Calculated with PET-OMat-S+D3(BJ) in UPET: energy above the bulk and mean nearest-neighbour distance of 11 single layers.

```
crystal        energy above the bulk (J/m²)  mean nearest-neighbour distance (Å)
Sc2BiSbTe2Se4                          0.53                                 2.80
ZnPbTe2                                0.33                                 2.76
HfIN                                   0.38                                 2.44
AlCl3                                  0.19                                 2.33
WS3                                    0.39                                 2.23
Sb4Te3Se2S                             0.41                                 2.88
Re3Te2Se2Br                            0.37                                 2.57
Mo2TeSeS2                              0.58                                 2.48
LaNbN2Cl2                              0.31                                 2.33
MnS2                                   0.47                                 2.23
Ga2In4TeSe5                            0.30                                 2.60
```

0.58 J/m² for Mo2TeSeS2 is the highest energy above the bulk listed. The lowest is 0.19 J/m², for AlCl3. Sorting by mean nearest-neighbour distance does not bring out any clear order in energy above the bulk. Mean energy above the bulk: 0.46 J/m² for the 4 crystals that contain sulfur, 0.34 J/m² for the others.